**Maximum gap near the Fermi level and distance to the site's neighbours across hafnium-doped crystals**

Calculations with PBEsol in VASP supplied the maximum gap near the Fermi level and distance to the site's neighbours for the 17 hafnium-doped crystals listed here.

| crystal | crystal structure | defect | max. gap near the Fermi level (eV) | mean distance to neighbours (Å) |
|---|---|---|---|---|
| LaAlO3 | R-3c | Hf-doped, cell of 40 atoms | 4.038 | 2.605 |
| VCoSi | I-4m2 | Hf-doped, −1% biaxial strain in the (001) plane, cell of 24 atoms | 0.397 | 2.413 |
| Zr3TiO8 | I-42m | Hf-doped, cell of 48 atoms | 3.385 | 2.176 |
| ZrSiC2 | R3m | Hf-doped, cell of 28 atoms | 1.110 | 2.126 |
| ZrCdO3 | R3c | Hf-doped, cell of 30 atoms | 2.539 | 2.086 |
| ScBiO3 | R3c | Hf-doped, cell of 30 atoms | 2.901 | 2.083 |
| ZrO2 | rutile | Hf-doped, cell of 24 atoms | 3.610 | 2.080 |
| Sc2TaNbO8 | P2 | Hf-doped, cell of 24 atoms | 3.683 | 2.076 |
| LiBiO3 | R3c | Hf-doped, cell of 40 atoms | 0.903 | 2.075 |
| BaSb2O6 | P-31m | Hf-doped, cell of 27 atoms | 2.843 | 2.072 |
| Sc2SO2 | P6_3/mmc | Hf-doped, cell of 30 atoms | 1.890 | 2.070 |
| NbAlO4 | C2/m | Hf-doped, cell of 36 atoms | 3.427 | 2.063 |
| Ta2O5 | Cmmm | Hf-doped, cell of 28 atoms | 2.282 | 2.060 |
| TaNbO5 | Pm | Hf-doped, cell of 28 atoms | 1.761 | 2.056 |
| Ba2ZrTiO6 | Fm-3m | Hf-doped, cell of 40 atoms | 2.357 | 2.052 |
| TiO2 | I4_1/amd | Hf-doped, cell of 30 atoms | 2.191 | 2.042 |
| SrTiO3 | I4/mcm | Hf-doped, cell of 40 atoms | 2.121 | 2.038 |

Of all the entries, Hf-doped LaAlO3 shows the largest distance to the site's neighbours and Hf-doped SrTiO3 the smallest: 2.605 Å against 2.038 Å. In this table, the distance to the site's neighbours and the maximum gap near the Fermi level show no clear relation to each other.